### Computed change in volume per atom and distance to the site's neighbours of point defects in crystals that contain bismuth

The table below contains 8 point defects in crystals that contain bismuth. For each of them it gives the change in volume per atom and distance to the site's neighbours, which were calculated with PBE+D4 using CP2K 2026.2.

| crystal | crystal structure | defect | change in volume (%) | mean distance to neighbours (Å) |
|---|---|---|---|---|
| BiSbTe3 | R-3m | 16.7% P | -7.7 | 2.74 |
| BiSb3Te6 | R3m | 16.7% P | -7.6 | 2.74 |
| Bi4Te3 | R-3m | 16.7% P | -5.1 | 2.95 |
| Bi3TeSe2 | P-3m1 | 25% P | -3.1 | 2.78 |
| Bi2Te3 | R-3m | P-doped, cell of 35 atoms | -1.6 | 2.76 |
| BiTe | P-3m1 | 5.56% Se | -0.6 | 3.15 |
| Bi4Se3 | R-3m | Br-doped, +0.8% biaxial strain in the (0001) plane, cell of 28 atoms | 0.5 | 3.20 |
| Ba2Ag2BiP | P-6m2 | 25% Cs | 5.9 | 4.01 |

- The change in volume per atom and the distance to the site's neighbours tend to go together in this table: a larger change in volume per atom usually comes with a larger distance to the site's neighbours.
- P-doped Bi2Te3 and Bi4Te3 with 16.7% P go against this tendency. The change in volume per atom of P-doped Bi2Te3 (-1.6 %) is larger than that of Bi4Te3 with 16.7% P (-5.1 %), yet its distance to the site's neighbours (2.76 Å) is smaller than the distance to the site's neighbours of Bi4Te3 with 16.7% P (2.95 Å).
- Of all crystals in the table, Ba2Ag2BiP with 25% Cs has the largest change in volume per atom (5.9 %) and BiSbTe3 with 16.7% P the smallest (-7.7 %).